The table lists Debye temperature, Poisson's ratio and density for 13 crystals that contain lutetium. All values were calculated with SevenNet-0 in SevenNet.

```
crystal                    elastic Debye temperature (K)  Poisson's ratio  density (g/cm³)
LuSc2AlO6 (R3)                                     561.1             0.30              5.6
LuScSi2O7 (C2/c)                                   530.5             0.31              4.8
LuTa2AlO8 (Immm)                                   477.1             0.29              8.1
LuCuO3 (cubic perovskite)                          463.4             0.31              9.1
Lu2SiGeO7 (Pm)                                     417.4             0.27              6.6
LuTaO4 (Pc)                                        354.6             0.31              9.4
LuY2Bi3O9 (P31m)                                   264.3             0.38              8.5
LuAg2RuO4 (C2/m)                                   260.2             0.39              8.0
CsLuC2O6 (C2/c)                                    232.4             0.34              4.4
LaLuPCl (R3m)                                      215.2             0.33              6.5
LuScTe2 (R-3m)                                     179.9             0.35              7.4
NaLuRhSb (F-43m)                                   160.3             0.42              8.9
LuZrHf2 (Pmm2)                                     114.9             0.44             10.8
```

Where the Poisson's ratio is higher, the Debye temperature is mostly lower. LuScSi2O7 and Lu2SiGeO7 go against this tendency. LuScSi2O7 has the higher Poisson's ratio of the two (0.31 against 0.27). Yet its Debye temperature is higher: 530.5 K against 417.4 K. The highest Debye temperature is found for LuSc2AlO6, with 561.1 K. The lowest is found for LuZrHf2, with 114.9 K. Of the crystals listed, 9 contain oxygen. Their mean Debye temperature is 395.7 K, against 167.6 K for the others.